## Computed ionisation energy and electron affinity of films with (110) faces that contain tellurium

For 8 films with (110) faces that contain tellurium, we calculated ionisation energy and electron affinity with PBEsol as implemented in GPAW 26.7.0, and the results are collected below. For the structures, we relied on a prior relaxation with PBE.

```
crystal       crystal structure                    film  ionisation energy (eV)  electron affinity (eV)
CdTe(110)                     –  9 Å, Te at the surface                   5.332                     4.0
Sn2TeS3(110)               Imm2                  10.9 Å                   5.380                     5.3
BaTe(110)             rock salt                  22.6 Å                   4.005                     2.8
ZnTe(110)           zinc blende                  10.9 Å                   5.226                     3.6
AgInTe2(110)              I-42d                   7.0 Å                   5.284                     4.2
Cd2TeSe(110)                  –  9 Å, Se at the surface                   5.522                     4.5
InCuTe2(110)              I-42d                   8.9 Å                   4.784                     4.1
Cd2TeS(110)                   –   9 Å, S at the surface                   5.565                     4.7
```

At one end of the ionisation energy range we find Cd2TeS(110) with 5.565 eV, and at the other end BaTe(110) with 4.005 eV. The ionisation energy and the electron affinity move in the same direction for most of these crystals, with a higher ionisation energy generally meaning a larger electron affinity. The tendency does not hold for CdTe(110) compared with AgInTe2(110). Although the ionisation energy of CdTe(110) is higher, at 5.332 eV against 5.284 eV, its electron affinity of 4.0 eV is smaller than the 4.2 eV of AgInTe2(110). Among the crystals that contain cadmium, 3 in number, the mean ionisation energy is 5.473 eV. For the other crystals it is 4.936 eV.